Here are 7 films with (001) faces that contain oxygen, and for each one we've got the electron affinity, mean nearest-neighbour distance and band gap, computed with PBE using VASP.

```
crystal,crystal structure,film,electron affinity (eV),mean nearest-neighbour distance (Å),band gap (eV)
ZrO2(001),P2_1/c,8.0 Å,3.20,2.01,3.9
NaTaO3(001),Pnma,11.1 Å,3.27,2.01,3.0
ZrTiO4(001),–,"8 Å, O at the surface",3.75,1.93,2.5
KIO4(001),I4_1/a,13.0 Å,5.41,1.98,2.4
Mg3Si3S2O7(001),–,"7 Å, S at the surface",4.25,1.88,1.7
ZnO(001),rock salt,13.0 Å,4.52,2.16,0.7
MgO(001),Pm-3n,6.6 Å,3.85,1.92,0.4
```

Crystals with a larger electron affinity mostly have a smaller band gap. It doesn't hold for KIO4(001) compared with MgO(001). Its electron affinity is larger (5.41 eV against 3.85 eV), yet its band gap, at 2.4 eV, is larger than that of MgO(001), at 0.4 eV. KIO4(001) has the largest electron affinity here, 5.41 eV. At the other end is ZrO2(001), with 3.20 eV.